Below are lattice parameter b, band gap, lattice parameter a and density of 6 crystals of space group Cmcm that contain iodine, calculated with rev-vdW-DF2 using Quantum ESPRESSO 7.5.

| crystal | b (Å) | band gap (eV) | a (Å) | density (g/cm³) |
|---|---|---|---|---|
| InI | 12.8070 | 1.268 | 4.80 | 5.41 |
| KI | 13.2396 | 3.454 | 4.46 | 3.38 |
| Ge2SbTe2I3 | 13.2606 | 0.000 | 4.30 | 5.76 |
| Ge2SbSe2I3 | 13.6634 | 0.529 | 4.20 | 5.60 |
| Ge2SbS2I3 | 13.8007 | 0.739 | 4.14 | 5.25 |
| Sn2SbS2I3 | 14.0668 | 0.647 | 4.28 | 5.53 |

The highest density belongs to Ge2SbTe2I3 (5.76 g/cm³) and the lowest to KI (3.38 g/cm³). Where the band gap is larger, the density is mostly lower. InI and Ge2SbS2I3 go against this: InI has the larger band gap (1.268 eV vs 0.739 eV), yet its density is higher (5.41 g/cm³ vs 5.25 g/cm³). Averaged over the 3 crystals that contain germanium, the density is 5.54 g/cm³, against 4.77 g/cm³ for the rest. Down the group, the density goes up step by step (Ge2SbS2I3 5.25 g/cm³, Ge2SbSe2I3 5.60 g/cm³, Ge2SbTe2I3 5.76 g/cm³).